Calculated minimum optical phonon frequency, shear modulus and volume per atom of crystals that contain hafnium

Listed below are the calculated minimum optical phonon frequency, shear modulus and volume per atom of 9 crystals that contain hafnium. All values come from SevenNet-0 calculations carried out in SevenNet 0.13.0.

```
crystal    structure  min. optical phonon at Γ (cm⁻¹)  shear modulus (GPa)  volume per atom (Å³)
HfTi3Mn4        Fmmm                            65.91                   35                14.121
HfTaW           Imma                            37.35                   38                19.346
Hf3Pd2Si3       Cmcm                            49.92                   42                16.764
ZrHfTaN3        P3m1                            58.02                   78                11.579
BaSrHf2O6      Fm-3m                          -104.60                   98                14.525
HfNbN2         P-3m1                            83.68                  103                11.348
ZrHf2CN2        Imm2                            99.08                  114                12.203
HfMo3N4        P-3m1                            62.33                  119                10.575
HfTi4N5         Immm                           111.60                  127                10.085
```

On the whole, a larger volume per atom goes together with a lower minimum optical phonon frequency in this table. An exception is found in ZrHf2CN2 and HfMo3N4: although the volume per atom of ZrHf2CN2 is larger (12.203 Å³ against 10.575 Å³), its minimum optical phonon frequency is higher than that of HfMo3N4 (99.08 cm⁻¹ against 62.33 cm⁻¹). The minimum optical phonon frequency ranges from -104.60 cm⁻¹ for BaSrHf2O6 to 111.60 cm⁻¹ for HfTi4N5. Averaged over the 5 crystals that contain nitrogen, the minimum optical phonon frequency is 82.94 cm⁻¹. For the remaining crystals the mean is 12.15 cm⁻¹. Where the table gives a negative phonon frequency, the frequency is in fact imaginary. This means the structure cannot be regarded as stable in this form.